Table of lattice parameters a: crystals with the rock-salt structure

For this sheet I ran SCAN calculations in VASP 6.6.1 on 7 crystals with the rock-salt structure. The table gives the resulting lattice parameters a. The mean atomic mass is not a result of my calculations. It follows directly from the formula.

| crystal | a (Å) | mean atomic mass (u) |
|---|---|---|
| CrC | 4.05 | 32 |
| NbN | 4.41 | 53 |
| CdSe | 5.68 | 96 |
| DyAs | 5.80 | 119 |
| LaS | 5.88 | 85 |
| SnTe | 6.34 | 123 |
| CsBr | 7.28 | 106 |

In most cases, the crystal with the higher mean atomic mass also has the larger lattice parameter a. One counterexample is CdSe compared with LaS. Its mean atomic mass is higher (96 u versus 85 u), while its lattice parameter a is smaller (5.68 Å versus 5.88 Å). I find the largest lattice parameter a for CsBr (7.28 Å) and the smallest for CrC (4.05 Å).